**Results for crystals that contain titanium: density, minimum direct gap and formation energy**

For 19 crystals that contain titanium, we calculated the density, minimum direct gap and formation energy with PBEsol, using VASP. The results are collected in the table below. The mean atomic mass listed alongside is simply derived from each formula.

| crystal | structure | density (g/cm³) | minimum direct gap (eV) | formation energy (eV/atom) | mean atomic mass (u) |
|---|---|---|---|---|---|
| Na2Ti3Cl8 | R3m | 2.89 | 0.46 | -1.64 | 36 |
| Zr2HfTiS8 | I-42m | 4.66 | 0.65 | -1.32 | 55 |
| TiZnCu2S4 | I-42m | 4.16 | 0.81 | -0.76 | 46 |
| TiSiC2 | Cm | 3.58 | 0.84 | -0.08 | 25 |
| TiSnS4 | I-4 | 3.23 | 1.22 | -0.67 | 49 |
| BaTiSO2 | Pmm2 | 4.76 | 1.43 | -2.58 | 50 |
| Hf2TiGeO8 | P-4m2 | 8.11 | 1.44 | -2.89 | 50 |
| Ti2SnPbO6 | P4mm | 6.63 | 2.11 | -2.41 | 52 |
| ZrTi2Pb3O9 | Pmm2 | 7.93 | 2.26 | -2.46 | 64 |
| SrHfTiPbO6 | Pmmm | 7.97 | 2.37 | -2.94 | 62 |
| ZrTiCd2O6 | R3 | 6.13 | 2.39 | -2.39 | 46 |
| TiSn3O8 | P2 | 6.39 | 2.46 | -2.09 | 44 |
| Ti2SiGeO8 | I-4 | 4.93 | 2.59 | -2.63 | 27 |
| TiZnBi2O6 | R3 | 8.29 | 2.75 | -1.90 | 63 |
| Zr3TiO8 | Amm2 | 5.77 | 2.85 | -3.39 | 37 |
| Hf2TiGeO8 | P-42m | 8.27 | 2.88 | -3.07 | 50 |
| Ca3TiO5 | I4/mcm | 3.54 | 2.92 | -3.05 | 28 |
| CsLuTi2O6 | Amm2 | 6.63 | 2.96 | -2.96 | 50 |
| Hf3TiO8 | I-42m | 9.24 | 3.51 | -3.52 | 59 |

The minimum direct gap ranges from 0.46 eV for Na2Ti3Cl8 to 3.51 eV for Hf3TiO8. Crystals with a larger minimum direct gap tend to have a lower formation energy, though not necessarily without exceptions. TiZnBi2O6 and Hf2TiGeO8 (P-4m2) run against this pattern. TiZnBi2O6 has the larger minimum direct gap (2.75 eV vs. 1.44 eV), and still its formation energy, -1.90 eV/atom, is higher than the -2.89 eV/atom found for Hf2TiGeO8 (P-4m2). Another case runs against the tendency as well. Although the minimum direct gap of TiSn3O8 (2.46 eV) is larger than that of BaTiSO2 (1.43 eV), the formation energy of TiSn3O8 is higher than that of BaTiSO2, with -2.09 eV/atom against -2.58 eV/atom.